Calculated outward shift of the neighbours, defect formation energy and density of states near the Fermi level for point defects in crystals that contain hafnium

Here are 11 point defects in crystals that contain hafnium. For each one we give the outward shift of the neighbours, defect formation energy and density of states near the Fermi level, calculated with PBE in VASP.

| crystal | crystal structure | defect | mean outward shift of neighbours (Å) | defect formation energy (eV) | DOS within 0.4 eV of the Fermi level (states/eV per atom) |
|---|---|---|---|---|---|
| BaHfCCl | R3m | C vacancy, cell of 27 atoms | 0.15 | 2.67 | 0.447 |
| ZrHf3Nb2N6 | P3m1 | Hf vacancy (site 1 of 3), cell of 35 atoms | 0.10 | 2.19 | 0.314 |
| HfNbAlC | P-3m1 | Hf vacancy, cell of 31 atoms | 0.09 | 5.66 | 0.494 |
| CaMg4Hf | P-6m2 | Hf vacancy, cell of 35 atoms | 0.07 | 0.52 | 0.916 |
| Hf2Ge | I4/mcm | Hf-on-Ge antisite, −2% biaxial strain in the (001) plane, cell of 24 atoms | 0.05 | 4.75 | 0.600 |
| Zr3HfN4 | I4/mmm | Zr-on-Hf antisite, cell of 32 atoms | 0.04 | -0.04 | 0.331 |
| ZrHf4NbN6 | P3m1 | Nb-on-Hf antisite (site 3 of 4), cell of 36 atoms | 0.03 | 1.44 | 0.328 |
| Hf2TiCN2 | Imm2 | N-on-C antisite, cell of 30 atoms | 0.02 | -1.38 | 0.323 |
| ZrHfC2 | P4/mmm | Zr-on-Hf antisite, cell of 32 atoms | 0.01 | 0.17 | 0.149 |
| HfZn2 | cubic Laves | Zn-on-Hf antisite, cell of 24 atoms | 0.00 | 0.67 | 0.710 |
| HfW2 | cubic Laves | Hf vacancy, cell of 23 atoms | 0.00 | 5.85 | 0.717 |

There is no clear link between the outward shift of the neighbours and the defect formation energy here.

A note on the defects: they carry no charge, and their energies assume atoms are exchanged with the pure elements.